The table below collects the calculated density of states near the Fermi level, change in volume per atom, substitution energy and distance to the site's neighbours of 9 point defects in crystals that contain hafnium, obtained with PBEsol in the unnamed code.

| crystal | crystal structure | defect | DOS within 0.4 eV of the Fermi level (states/eV per atom) | change in volume (%) | substitution energy (eV) | mean distance to neighbours (Å) |
|---|---|---|---|---|---|---|
| ZrHfTiN3 | Imm2 | B-doped, cell of 30 atoms | 0.364 | 1.217 | 2.487 | 2.24 |
| HfTa4C5 | C2/m | B-doped, cell of 30 atoms | 0.281 | 0.544 | 0.008 | 2.25 |
| ZrHf5 | P-6m2 | Sc-doped, cell of 24 atoms | 0.886 | 0.140 | -0.129 | 3.14 |
| HfN | rock salt | Zr-doped, cell of 54 atoms | 0.283 | 0.113 | -0.152 | 2.28 |
| Zr2Hf3Sn | Pmm2 | Na-doped, cell of 24 atoms | 0.948 | -0.032 | 2.037 | 3.14 |
| ZrHfSn | P-62m | Nb-doped, cell of 27 atoms | 0.570 | -0.623 | 0.423 | 2.79 |
| Hf8C5 | R-3m | N-doped, cell of 26 atoms | 0.367 | -0.781 | -2.158 | 2.28 |
| ZrHfN | Pmn2_1 | Ta-doped, cell of 24 atoms | 0.446 | -1.327 | 0.595 | 2.18 |
| Hf5Te4 | I4/m | S-doped, cell of 27 atoms | 0.546 | -1.496 | -0.945 | 2.67 |

Broadly, the distance to the site's neighbours and the density of states near the Fermi level move in the same direction: the larger the one, the higher the other, with some exceptions. An exception appears with Zr-doped HfN and Ta-doped ZrHfN. Although Zr-doped HfN has the larger distance to the site's neighbours (2.28 Å against 2.18 Å), its density of states near the Fermi level of 0.283 states/eV per atom is lower than the 0.446 states/eV per atom of Ta-doped ZrHfN. Among the 3 crystals that contain nitrogen, the mean distance to the site's neighbours is 2.23 Å, compared with 2.71 Å for the remaining ones.

Defect energies refer to neutral defects, with atoms exchanged with the pure elements.